Calculated longitudinal speed of sound, transverse speed of sound, volume per atom and minimum optical phonon frequency for crystals of space group Pmc2_1 that contain silicon

The table lists the longitudinal speed of sound, transverse speed of sound, volume per atom and minimum optical phonon frequency of 12 crystals of space group Pmc2_1 that contain silicon, calculated with MACE-MPA-0 in MACE 0.3.16.

```
crystal   longitudinal speed of sound (km/s)  transverse speed of sound (km/s)  volume per atom (Å³)  min. optical phonon at Γ (cm⁻¹)
VIrSi2                                   4.9                              1.98                 13.19                             56.5
ZrWSi2                                   5.1                              2.55                 15.80                             39.3
CoPtSiGe                                 5.2                              2.70                 14.18                             82.6
NiPdSiGe                                 5.2                              2.73                 14.17                            104.4
PdIrSi2                                  5.2                              2.71                 14.70                             67.2
VPt2Si3                                  5.2                              2.76                 14.47                             49.5
NiIrSi2                                  5.4                              2.81                 13.30                             89.2
CoPtSi2                                  5.6                              2.98                 13.44                             71.5
NbWSi2                                   5.7                              2.76                 14.85                             34.7
Ni2SiGe                                  5.8                              3.08                 12.87                            121.4
ZrNiSi2                                  6.2                              3.33                 14.97                             60.3
Ru2SiGe                                  6.2                              3.51                 14.43                             84.0
```

The volume per atom ranges from 12.87 Å³ for Ni2SiGe to 15.80 Å³ for ZrWSi2. Crystals with a larger volume per atom mostly have a lower minimum optical phonon frequency. Ru2SiGe and VIrSi2 go against this tendency. Ru2SiGe has the larger volume per atom (14.43 Å³ against 13.19 Å³), yet its minimum optical phonon frequency is higher: 84.0 cm⁻¹ against 56.5 cm⁻¹.